Using UPET with PET-OMat-S, the volume per atom, Young's modulus, Poisson's ratio and bulk modulus were calculated for 8 crystals that contain nickel. The table below shows what came out.

| crystal | volume per atom (Å³) | Young's modulus (GPa) | Poisson's ratio | bulk modulus (GPa) |
|---|---|---|---|---|
| Fe4CoNi5 (P4/mmm) | 11.1 | 221 | 0.288 | 174 |
| AlNi2As (Pmn2_1) | 13.4 | 112 | 0.356 | 129 |
| Al4Ni4CuIr (Cm) | 12.3 | 150 | 0.353 | 170 |
| Co3Ni2Pd3 (Pmm2) | 12.7 | 186 | 0.302 | 156 |
| ScInNi2 (Heusler) | 15.4 | 127 | 0.326 | 122 |
| Al5Ni2 (C2/m) | 14.0 | 111 | 0.330 | 108 |
| AlNi (P4/mmm) | 12.0 | 191 | 0.298 | 158 |
| Al4Ni2Ru2Mo (P3m1) | 15.8 | 48 | 0.440 | 134 |

The crystal with the highest Poisson's ratio is Al4Ni2Ru2Mo (0.440), and the one with the lowest Poisson's ratio is Fe4CoNi5 (0.288). As a rule, crystals with a higher Poisson's ratio have a lower Young's modulus, though the rule does not hold in every case.

We can see an exception when we compare AlNi2As with Al5Ni2. AlNi2As has the higher Poisson's ratio (0.356 against 0.330), and yet its Young's modulus of 112 GPa is higher than the 111 GPa of Al5Ni2. Taking the mean Poisson's ratio over the 5 crystals that contain aluminium gives 0.355. For the remaining crystals, the mean is 0.305.